For 8 crystals of space group C2 that contain arsenic, we calculated the density and band gap with PBE, using the unnamed plane-wave code, and collect the results here. Unlike the other columns, the mean atomic mass follows directly from the formula.

```
crystal      density (g/cm³)  mean atomic mass (u)  band gap (eV)
Ta4As3P                11.85                 122.4           0.00
GaB6As                  3.98                  26.2           0.00
Ag3AuAs4O12             4.78                  50.6           1.12
In2AsP                  4.97                  83.9           0.00
Nb4As3P                 7.53                  78.4           0.00
Mg6BiSbAs2              3.82                  62.6           0.54
Al7InAs2P6              3.00                  40.0           1.59
AgAu3As4O12             4.61                  59.5           1.56
```

On the whole, entries whose density is higher show a smaller band gap. Ag3AuAs4O12 runs against this trend: its density is higher than that of GaB6As (4.78 g/cm³ against 3.98 g/cm³), yet its band gap, at 1.12 eV, is larger than the 0.00 eV of GaB6As.